For each of 8 films that contain chlorine, the table lists the band gap, electron affinity, ionisation energy and mean nearest-neighbour distance. These are computed values, obtained with PBE+D3(BJ) as implemented in SIESTA 5.4.2.

\begin{tabular}{lrrrrrr}
\hline
crystal & crystal structure & film & band gap (eV) & electron affinity (eV) & ionisation energy (eV) & mean nearest-neighbour distance (Å) \\
\hline
LiCl(001) & rock salt & 10.1 Å & 6.5 & 0.49 & 6.98 & 2.4875 \\
CsGeBr2Cl(010) & Cm & 16.0 Å & 1.9 & 3.68 & 5.58 & 2.7708 \\
KNa2Cl3(110) & – & 8 Å, Na at the surface & 3.5 & 2.34 & 5.85 & 3.0645 \\
RbLaCl4(11-20) & R-3m & 10.2 Å & 3.8 & 2.74 & 6.58 & 2.8753 \\
K3BrCl2(001) & Immm & 6.9 Å & 4.2 & 0.78 & 4.99 & 3.1738 \\
Ag2BrCl(11-20) & R-3m & 7.9 Å & 1.3 & 4.50 & 5.79 & 2.7027 \\
KCl(110) & – & 8 Å, K at the surface & 4.5 & 0.74 & 5.28 & 3.2470 \\
Rb2KCl3(110) & – & 8 Å, Rb at the surface & 4.7 & 0.32 & 5.01 & 3.3094 \\
\hline
\end{tabular}

As a rule, the mean nearest-neighbour distance is smaller where the ionisation energy is higher, though the rule is not strict. The tendency does not hold for KNa2Cl3(110) and CsGeBr2Cl(010). With 5.85 eV against 5.58 eV, KNa2Cl3(110) has the higher ionisation energy, but with 3.0645 Å against 2.7708 Å, its mean nearest-neighbour distance is larger. The highest ionisation energy in the table belongs to LiCl(001), at 6.98 eV. The lowest belongs to K3BrCl2(001), at 4.99 eV. The mean ionisation energy is 5.28 eV for the 4 crystals that contain potassium and 6.23 eV for all others.